For 8 crystals that contain tantalum, longitudinal speed of sound and formation energy were computed at the r2SCAN level with the unnamed plane-wave code, as listed below.

| crystal | structure | longitudinal speed of sound (km/s) | formation energy (eV/atom) |
|---|---|---|---|
| TaAg5 | C2/m | 3.926 | 0.23 |
| Ta2CuW | P4/mmm | 4.382 | 0.04 |
| TaNbSb2 | Imm2 | 4.546 | −0.11 |
| Ta2Mo3 | R-3m | 5.421 | −0.18 |
| TaMo2N3 | R32 | 7.504 | −0.72 |
| TaNb3N4 | P-6m2 | 7.919 | −1.30 |
| TaNbP2O10 | P4mm | 6.678 | −2.74 |
| Rb2TaNbO6 | P4/mmm | 7.413 | −2.75 |

Crystals with a higher formation energy mostly have a lower longitudinal speed of sound. Compare TaMo2N3 with TaNbP2O10: formation energy −0.72 eV/atom and −2.74 eV/atom, longitudinal speed of sound 7.504 km/s and 6.678 km/s. Here the higher formation energy comes with the higher longitudinal speed of sound. TaNb3N4 has the highest longitudinal speed of sound in the table, 7.919 km/s, and TaAg5 the lowest, 3.926 km/s.